# Calculated substitution energy and change in volume per atom for zirconium-doped crystals

We ran MACE-MPA-0 calculations in MACE for 11 zirconium-doped crystals. The table shows the resulting substitution energy and change in volume per atom.

```
crystal   crystal structure                      defect  substitution energy (eV)  change in volume (%)
TaC               NiAs type  Zr-doped, cell of 36 atoms                      0.24                 1.020
ScNi2           cubic Laves  Zr-doped, cell of 24 atoms                      0.20                 0.126
HfO2               P4_2/nmc  Zr-doped, cell of 24 atoms                      0.60                 0.712
Nb2CN                  R-3m  Zr-doped, cell of 28 atoms                     -1.35                 0.869
Ti3PtSi4                 Pm  Zr-doped, cell of 32 atoms                     -0.08                 1.674
TiAu2                I4/mmm  Zr-doped, cell of 27 atoms                     -0.29                 1.230
TaNbC2                 R-3m  Zr-doped, cell of 28 atoms                     -1.02                 0.854
HfOs2              P6_3/mmc  Zr-doped, cell of 36 atoms                      0.08                 0.088
Ti3AlC                Pm-3m  Zr-doped, cell of 40 atoms                      0.43                 1.305
TaNb3C3                 R3m  Zr-doped, cell of 28 atoms                     -0.26                 1.045
ScTaB4                 Pmmm  Zr-doped, cell of 24 atoms                     -0.04                 0.888
```

Zr-doped Ti3PtSi4 has the largest change in volume per atom in the table, with 1.674 %. Zr-doped HfOs2 has the smallest change in volume per atom, with 0.088 %. Knowing the substitution energy of a crystal in this table does not help you guess its change in volume per atom. Group the crystals by whether they contain titanium. The 3 that do have a mean change in volume per atom of 1.403 %. Those that do not have a mean of 0.700 %.